**Formation energy and mean nearest-neighbour distance across crystals of space group Pm**

Calculations with PET-OMat-S, run in UPET, supply the formation energy and mean nearest-neighbour distance of the 13 crystals of space group Pm in the table. Unlike the other columns, the mean atomic mass needs no calculation, since the formula fixes it.

| crystal | mean atomic mass (u) | formation energy (eV/atom) | mean nearest-neighbour distance (Å) |
|---|---|---|---|
| Si3Ge2SnC2 | 46.53 | 0.2141 | 2.089 |
| Al6As5P | 47.29 | -0.5018 | 2.449 |
| TaNb2V3N6 | 50.30 | -1.1495 | 2.118 |
| Hf2Si2GeSnN8 | 51.18 | -0.7859 | 1.851 |
| Zr2TaNbC2N2 | 63.54 | -1.1330 | 2.242 |
| TaNb3PN3 | 66.58 | -0.9012 | 2.286 |
| AlIn7AsP7 | 70.15 | -0.2674 | 2.530 |
| Al5GaSb5P | 70.37 | -0.1931 | 2.589 |
| Sr4Ca4Ge3Sn | 70.62 | -0.6213 | 3.172 |
| TiNiMo2Ge8 | 73.29 | -0.1349 | 2.579 |
| AlIn3As4 | 83.89 | -0.2782 | 2.590 |
| Pt4RuMoSi6 | 95.49 | -0.5910 | 2.441 |
| Ge2Sn6Te2Se5S | 96.23 | -0.3237 | 2.729 |

On the whole, the mean atomic mass grows with the mean nearest-neighbour distance: where the mean nearest-neighbour distance is larger, the mean atomic mass is mostly higher too. Compare Al5GaSb5P with Pt4RuMoSi6: the mean nearest-neighbour distance of Al5GaSb5P, 2.589 Å, exceeds that of Pt4RuMoSi6, 2.441 Å, yet the mean atomic mass of Al5GaSb5P, 70.37 u, is lower than the 95.49 u of Pt4RuMoSi6. For Al6As5P the mean nearest-neighbour distance is 2.449 Å and for Pt4RuMoSi6 it is 2.441 Å, almost the same, but the mean atomic mass reaches 47.29 u and 95.49 u respectively. Sr4Ca4Ge3Sn has the largest mean nearest-neighbour distance in the table, 3.172 Å, and Hf2Si2GeSnN8 the smallest, 1.851 Å.